Longitudinal speed of sound and elastic constant C44 of crystals of three elements

Values: longitudinal speed of sound and elastic constant C44 of 10 crystals of three elements, obtained from PBEsol calculations run in VASP 6.6.1.

```
crystal,longitudinal speed of sound (km/s),C44 (GPa)
Na3TaS4 (P-43m),2.720,2
InCuO (P4_322),2.969,8
ZrSiTe (P4/nmm),4.745,67
BaPd2P2 (I4/mmm),4.885,65
Ca2BrN (R-3m),5.578,33
Co3PtSi4 (R3),6.338,83
Ge5SnN8 (I-4),6.878,127
Hf3TaB8 (P6/mmm),7.199,271
NaCoO2 (R-3m),7.367,77
Zr3C2N (P-3m1),8.413,192
```

Where the longitudinal speed of sound is higher, the elastic constant C44 tends to be higher too. The trend fails for Ca2BrN against ZrSiTe. With the higher longitudinal speed of sound (5.578 km/s against 4.745 km/s), Ca2BrN has the lower elastic constant C44 (33 GPa against 67 GPa).